For 9 films that contain selenium, the electron affinity, ionisation energy, mean nearest-neighbour distance and band gap were calculated with PBEsol, using VASP, and are collected in the following table.

| crystal | crystal structure | film | electron affinity (eV) | ionisation energy (eV) | mean nearest-neighbour distance (Å) | band gap (eV) |
|---|---|---|---|---|---|---|
| TaSeN(001) | P2_1/c | 5.6 Å | 5.34 | 5.653 | 2.110 | 0.32 |
| AlInAg2Se4(100) | I-4 | 15.0 Å | 5.34 | 5.767 | 2.454 | 0.43 |
| Pb3TeSe2(001) | Immm | 13.2 Å | 3.89 | 4.631 | 2.930 | 0.74 |
| Cd2Hg3Te4Se(100) | Imm2 | 9.1 Å | 4.25 | 5.112 | 2.709 | 0.86 |
| Ag2Se(010) | Cmcm | 7.8 Å | 4.20 | 5.161 | 2.502 | 0.96 |
| Bi3SbTe5Se(010) | Cm | 4.3 Å | 3.60 | 4.786 | 2.777 | 1.19 |
| Zn2HgTe2Se(100) | Imm2 | 6.4 Å | 3.97 | 5.194 | 2.548 | 1.23 |
| Be4CdSe5(100) | I-4m2 | 7.4 Å | 3.62 | 5.190 | 2.222 | 1.57 |
| CsRbSe(100) | P4/nmm | 5.7 Å | 1.41 | 3.038 | 3.365 | 1.63 |

The ionisation energy ranges from 3.038 eV for CsRbSe(100) to 5.767 eV for AlInAg2Se4(100). Where the mean nearest-neighbour distance is larger, the ionisation energy is mostly lower. This does not hold for AlInAg2Se4(100) and TaSeN(001). The mean nearest-neighbour distance of AlInAg2Se4(100) is larger (2.454 Å against 2.110 Å), but its ionisation energy is higher, at 5.767 eV against 5.653 eV.